This table summarizes band gap and density of 13 crystals of space group R-3, as computed at the vdW-DF-C09 level with SIESTA 5.4.2.

```
crystal    band gap (eV)  density (g/cm³)
BaBiO3              0.00             7.82
TiFeBi2O6           0.00             8.46
BaSbO3              0.40             6.61
NiPtF6              0.94             6.70
Ba2BiSbO6           1.60             7.32
Li2SbPO6            1.95             4.81
Li2NbSbO6           2.44             5.03
Ba2TaBiO6           2.50             8.06
Li2TaSbO6           2.62             6.42
Ba2LaSbO6           3.53             6.49
La2ScAlO6           4.30             6.18
Y2ScAlO6            4.38             5.11
LaScB2O6            4.74             4.29
```

In general, band gap falls as density rises in this set. An exception is Ba2TaBiO6, whose density of 8.06 g/cm³ exceeds that of BaSbO3 (6.61 g/cm³), yet whose band gap (2.50 eV) is larger than that of BaSbO3 (0.40 eV). Likewise, Ba2LaSbO6 shows a higher density than Li2SbPO6 (6.49 g/cm³ versus 4.81 g/cm³), while its band gap (3.53 eV) is larger than that of Li2SbPO6 (1.95 eV).